Films with (100) faces that contain silicon: calculated density of states near the Fermi level, work function and mean nearest-neighbour distance

Listed below are 10 films with (100) faces that contain silicon together with their density of states near the Fermi level, work function and mean nearest-neighbour distance, as calculated with PBE in SIESTA 5.4.2.

```
crystal          crystal structure                     film  DOS within 0.2 eV of the Fermi level (states/eV per atom)  work function (eV)  mean nearest-neighbour distance (Å)
BaSi(100)                        –   8 Å, Ba at the surface                                                        0.8                 2.0                                2.922
BaY2Si3(100)                     –    8 Å, Y at the surface                                                        1.1                 3.3                                2.794
TiNi4Si2Ge(100)                  –   9 Å, Ti at the surface                                                        0.5                 3.4                                2.357
AlNi4Si3(100)                    –  10 Å, Al at the surface                                                        0.5                 3.9                                2.309
VNi4Si2Ge(100)                   –    9 Å, V at the surface                                                        0.7                 3.9                                2.344
ZrCo2Si2(100)               I4/mmm                    5.6 Å                                                        1.1                 4.2                                2.347
HfCo2Si2(100)               I4/mmm                    3.7 Å                                                        0.9                 4.5                                2.335
Ni4Si3Ge(100)                    –  10 Å, Ge at the surface                                                        0.4                 4.5                                2.326
Ni3SiGe2(100)                    –   8 Å, Si at the surface                                                        0.5                 4.6                                2.349
NiSi(100)                     Pnma                    7.6 Å                                                        0.6                 4.6                                2.299
```

As a rule, crystals with a larger work function tend to have a smaller mean nearest-neighbour distance, though the tendency is not strict. Compare Ni3SiGe2(100) with AlNi4Si3(100). Although Ni3SiGe2(100) has the larger work function (4.6 eV versus 3.9 eV), its mean nearest-neighbour distance of 2.349 Å is larger than that of AlNi4Si3(100), which is 2.309 Å.